Calculated outward shift of the neighbours and maximum shift of a host atom of point defects in crystals that contain germanium

We calculated the outward shift of the neighbours and maximum shift of a host atom of 17 point defects in crystals that contain germanium with PBE in the unnamed code. The results are collected in the table below.

```
crystal       crystal structure                                                                                defect  mean outward shift of neighbours (Å)  max. shift of a host atom (Å)
SiGe2Sn                      Pm                                            Ge vacancy (site 1 of 6), cell of 23 atoms                                −0.547                           2.38
Si2Ge13Sn                  P3m1                                                          Sn vacancy, cell of 63 atoms                                −0.534                           0.63
Si2GeSn                   P-4m2                                                          Ge vacancy, cell of 31 atoms                                −0.429                           0.47
LaPd2Ge2                 I4/mmm                                                          Pd vacancy, cell of 24 atoms                                −0.100                           0.10
Zn2SiGeAs4                  I-4                                                   Si-on-Ge antisite, cell of 40 atoms                                −0.073                           0.07
Si4GeSnC4                    Cm                                             C vacancy (site 1 of 4), cell of 29 atoms                                −0.068                           0.22
Si8Ge3Sn                     Cm                                            Si vacancy (site 4 of 8), cell of 23 atoms                                −0.068                           0.27
NiPt3Si3Ge                   Pm                                                   Si-on-Ge antisite, cell of 32 atoms                                −0.066                           0.09
Ti2Si3Ge                     C2                                  Ti vacancy (next to 3 Ge and 7 Si), cell of 35 atoms                                −0.046                           0.15
SiGe3                        Cm                                     Si-on-Ge antisite (site 8 of 9), cell of 36 atoms                                −0.045                           0.05
LaIrGe3                    I4mm                                     Ir-on-Ge antisite (4-fold site), cell of 25 atoms                                −0.043                           0.19
Co2Ni2SiGe                   Pm                      Ni vacancy (next to 5 Co, 3 Ge, 3 Ni and 2 Si), cell of 23 atoms                                −0.024                           0.17
Si3Ge3N8                     Pm                                            Si vacancy (site 2 of 3), cell of 41 atoms                                 0.100                           0.26
Si5GeN8                     I-4                                            Si vacancy (site 1 of 2), cell of 27 atoms                                 0.121                           0.20
GeSn3                     P-4m2          Sn-on-Ge antisite, −1.6% biaxial strain in the (001) plane, cell of 32 atoms                                 0.136                           0.14
ZrSi2Ge2SnN8                 Pm                                     Zr-on-Si antisite (site 2 of 2), cell of 28 atoms                                 0.228                           0.42
CdCu2GeTe4                   C2  Te vacancy (site 1 of 2), +0.75% biaxial strain in the (110) plane, cell of 31 atoms                                 0.380                           0.69
```

Of all crystals in the table, the Ge vacancy in SiGe2Sn has the largest maximum shift of a host atom and the Si-on-Ge antisite in SiGe3 the smallest. Knowing the outward shift of the neighbours of a crystal in this table does not tell us much about its maximum shift of a host atom.